For this report I calculated the mean nearest-neighbour distance, maximum zone-centre phonon frequency without LO shift and density of 20 crystals of three elements with PET-OMat-S, using UPET 0.3.1, and the results are collected in the table.

```
crystal,structure,mean nearest-neighbour distance (Å),"max. phonon at Γ, no LO shift (cm⁻¹)",density (g/cm³)
AlNi4Ge3,Im-3m,2.543,275.78,7.9
MnFe2Co7,P3m1,2.459,268.06,9.0
Ca2AlPd2,Fdd2,2.740,332.00,4.8
AlSb2As3,P3m1,2.607,374.78,4.3
Zr8C3N5,C2/m,2.308,597.66,6.9
TaSi4C5,R3m,1.922,843.72,5.2
Zr3Hf2Al,R32,3.030,291.51,8.3
TiVO4,P-42_1m,1.938,756.10,4.3
Ti3Mo2N5,Immm,2.104,647.51,6.9
Al2Co2Cu,R-3m,2.456,366.64,6.2
Zn6Se5S,C2/m,2.609,198.80,5.9
V2Cu2O7,C2/m,1.766,881.00,3.4
Al3CdPd2,Fmm2,2.630,312.07,6.5
Cd2TeS,P6_3mc,2.648,268.57,5.1
RbLaS2,R-3m,3.044,234.06,3.8
Co2NiPt,P4mm,2.472,246.46,12.6
K3Au3Bi2,P-6m2,3.078,199.36,7.4
ZnFe2Co,P4/mmm,2.559,273.37,8.2
Co8NiMo,P3m1,2.466,279.65,9.1
Hf2VC3,I4/mmm,2.172,745.26,10.7
```

In general I found that a higher maximum zone-centre phonon frequency without LO shift goes together with a smaller mean nearest-neighbour distance, but not in every case. I noticed at least one case that does not fit. With 332.00 cm⁻¹, the maximum zone-centre phonon frequency without LO shift of Ca2AlPd2 is higher than the 268.06 cm⁻¹ of MnFe2Co7, but the mean nearest-neighbour distance of Ca2AlPd2 is larger, at 2.740 Å against 2.459 Å. At the top of the range for mean nearest-neighbour distance is K3Au3Bi2 with 3.078 Å, and at the bottom is V2Cu2O7 with 1.766 Å.